The elastic constant C11 and elastic constant C12 of crystals that contain antimony as calculated

This table holds calculated elastic constant C11 and elastic constant C12 for 9 crystals that contain antimony. I ran the calculations in VASP at the PBEsol level. The mean atomic mass is listed for reference and follows from the formula alone.

| crystal | structure | mean atomic mass (u) | C11 (GPa) | C12 (GPa) |
|---|---|---|---|---|
| LuPdSb | half-Heusler | 134.4 | 161 | 75.6 |
| CaSn2Sb2 | P-3m1 | 104.2 | 60 | 63.5 |
| GaSbP6 | R3m | 47.2 | 135 | 46.9 |
| Al2Ga2SbAs3 | P3m1 | 67.5 | 115 | 46.7 |
| AlGaSbP | R3m | 62.4 | 124 | 41.1 |
| Mg3SbH3 | Pm-3m | 28.2 | 89 | 15.3 |
| BaLiSb | P6_3/mmc | 88.7 | 73 | 13.8 |
| RbCdSb | P4/nmm | 106.5 | 48 | 11.8 |
| Tl3SbTe3 | R3m | 159.7 | 28 | 9.2 |

As a rule, the elastic constant C12 and the elastic constant C11 rise together in this table, though not in every case. I note CaSn2Sb2 and AlGaSbP as one departure from the rule. The elastic constant C12 of CaSn2Sb2 (63.5 GPa) is higher than that of AlGaSbP (41.1 GPa), and still its elastic constant C11, 60 GPa, is lower than 124 GPa. Of the crystals listed, LuPdSb has the highest elastic constant C12 (75.6 GPa) and Tl3SbTe3 the lowest elastic constant C12 (9.2 GPa).